**Computed outward shift of the neighbours and maximum shift of a host atom for point defects in crystals that contain nitrogen**

I ran PBEsol calculations in VASP for 13 point defects in crystals that contain nitrogen, and the table below gives the outward shift of the neighbours and maximum shift of a host atom that came out of them.

| crystal | crystal structure | defect | mean outward shift of neighbours (Å) | max. shift of a host atom (Å) |
|---|---|---|---|---|
| AlBAsN | Cm | N vacancy, cell of 35 atoms | 0.26 | 1.24 |
| Al2PN | R3m | N-on-P antisite, cell of 28 atoms | −0.31 | 0.35 |
| Al4GaInN6 | P3m1 | Al vacancy (site 2 of 4), cell of 35 atoms | 0.23 | 0.33 |
| Si3Ge3N8 | R3 | N vacancy (next to 2 Ge and 1 Si), cell of 27 atoms | −0.10 | 0.28 |
| In4AsPN2 | I-42m | As vacancy, cell of 31 atoms | −0.23 | 0.24 |
| ZrNbCN | P4/mmm | C vacancy, +3.6% biaxial strain in the (001) plane, cell of 31 atoms | 0.13 | 0.19 |
| Hf2Ti4C3N3 | Cm | C vacancy (next to 1 Hf and 5 Ti), cell of 35 atoms | 0.11 | 0.14 |
| Al3GaIn2N6 | Cm | N vacancy (site 3 of 6), cell of 35 atoms | 0.01 | 0.10 |
| Ti2NbCN2 | P3m1 | Ti vacancy (next to 6 N), cell of 23 atoms | 0.08 | 0.08 |
| GaAl3N4 | P3m1 | N vacancy (site 4 of 4), cell of 31 atoms | −0.04 | 0.08 |
| ScInCo6N2 | P4/mmm | N vacancy, cell of 39 atoms | −0.01 | 0.06 |
| BeSiN2 | Pna2_1 | Be-on-Si antisite, cell of 32 atoms | 0.01 | 0.05 |
| Nb2CN | Imm2 | C vacancy, cell of 31 atoms | 0.03 | 0.04 |

The largest maximum shift of a host atom belongs to the N vacancy in AlBAsN and the smallest maximum shift of a host atom belongs to the C vacancy in Nb2CN, with values of 1.24 Å and 0.04 Å. Sorting the table by maximum shift of a host atom does not bring the outward shift of the neighbours into any recognisable order. If you separate out the 5 crystals that contain aluminium, their mean maximum shift of a host atom is 0.42 Å, against 0.14 Å for the remaining ones.